**The minimum direct gap, minimum optical phonon frequency, maximum zone-centre phonon frequency without LO shift and volume per atom of crystals that contain oxygen**

I ran PBE calculations in VASP for 10 crystals that contain oxygen, and the table collects the resulting minimum direct gap, minimum optical phonon frequency, maximum zone-centre phonon frequency without LO shift and volume per atom.

```
crystal    structure  minimum direct gap (eV)  min. optical phonon at Γ (cm⁻¹)  max. phonon at Γ, no LO shift (cm⁻¹)  volume per atom (Å³)
NaRhO2         Fd-3m                    1.326                           164.84                                   506                  11.1
ZnO           P6_422                    0.679                            48.82                                   536                  11.1
LaYGa2O6         R32                    3.528                          -117.16                                   665                  11.8
LiAlO2          Cmmm                    4.062                           106.71                                   733                  10.7
Y2Ti2O7        Fd-3m                    2.801                           -50.06                                   748                  11.9
AlAgMo2O8         P2                    1.088                           -44.78                                   820                  11.5
HfGeO4          Pmmm                    0.996                            58.03                                   856                  11.4
LiTa2AgO6       Cmmm                    1.650                          -202.15                                   859                  12.1
CsClO3           R3m                    5.386                            56.02                                   877                  21.6
K2CO3           C2/c                    3.752                            61.61                                  1372                  16.5
```

The volumes per atom range from 10.7 Å³ for LiAlO2 up to 21.6 Å³ for CsClO3. Crystals with a larger volume per atom mostly turn out to have a higher maximum zone-centre phonon frequency without LO shift as well. LaYGa2O6 and HfGeO4 break the pattern. With 11.8 Å³, LaYGa2O6 has the larger volume per atom (against 11.4 Å³ for HfGeO4), while its maximum zone-centre phonon frequency without LO shift of 665 cm⁻¹ is lower than the 856 cm⁻¹ of HfGeO4. In the phonon table, a negative frequency marks an imaginary one, and it tells me that the structure is not stable in this form.